Comparing antimony-doped crystals that contain oxygen by gap between filled and empty levels, maximum atomic spin moment and distance to the site's neighbours

The table brings together 14 antimony-doped crystals that contain oxygen and their gap between filled and empty levels, maximum atomic spin moment and distance to the site's neighbours, every figure the result of a calculation with r2SCAN, run in the unnamed plane-wave code.

| crystal | crystal structure | defect | gap between filled and empty levels (eV) | max. spin moment of an atom (μB) | mean distance to neighbours (Å) |
|---|---|---|---|---|---|
| BiFeO3 | R3c | Sb-doped, cell of 40 atoms | 0.00 | 3.888 | 1.9964 |
| PbTiO3 | P2_1/m | Sb-doped, cell of 30 atoms | 0.13 | 0.362 | 2.2816 |
| ZrSiO4 | I4_1/amd | Sb-doped, cell of 48 atoms | 0.49 | 0.271 | 2.2432 |
| Cu2O | Pn-3m | Sb-doped, cell of 24 atoms | 0.00 | 0.225 | 2.2486 |
| YScSi2O7 | C2 | Sb-doped, cell of 33 atoms | 1.18 | 0.223 | 1.9468 |
| ZrO2 | P2_1/c | Sb-doped, cell of 48 atoms | 0.53 | 0.190 | 2.2101 |
| Zr2HfTiO8 | C222 | Sb-doped, cell of 36 atoms | 0.29 | 0.185 | 2.0553 |
| Sn2O3 | – | Sb-doped, sheet, cell of 30 atoms | 0.48 | 0.178 | 2.1334 |
| NaTi2BiO6 | R3 | Sb-doped, cell of 40 atoms | 0.00 | 0.173 | 1.9648 |
| BeO | P4_2/mnm | Sb-doped, cell of 64 atoms | 1.38 | 0.155 | 2.1840 |
| HfSiO4 | I4_1/amd | Sb-doped, cell of 48 atoms | 0.81 | 0.136 | 1.9349 |
| BaSr2Ti3O9 | P-3m1 | Sb-doped, cell of 45 atoms | 0.00 | 0.110 | 1.9701 |
| ZrTi2Pb3O9 | Cmm2 | Sb-doped, cell of 30 atoms | 0.25 | 0.110 | 1.9432 |
| Ag3SeNO3 | R3c | Sb-doped, cell of 32 atoms | 0.00 | 0.104 | 1.9177 |

The distance to the site's neighbours and the maximum atomic spin moment move together for most of these crystals, a larger distance to the site's neighbours generally coming with a larger maximum atomic spin moment. The comparison of Sb-doped BeO with Sb-doped YScSi2O7 goes against the trend. With 2.1840 Å to 1.9468 Å, Sb-doped BeO has the larger distance to the site's neighbours, but with 0.155 μB to 0.223 μB, its maximum atomic spin moment is the smaller of the two. Sb-doped PbTiO3 has the largest distance to the site's neighbours in the table, 2.2816 Å, and Sb-doped Ag3SeNO3 the smallest distance to the site's neighbours, 1.9177 Å.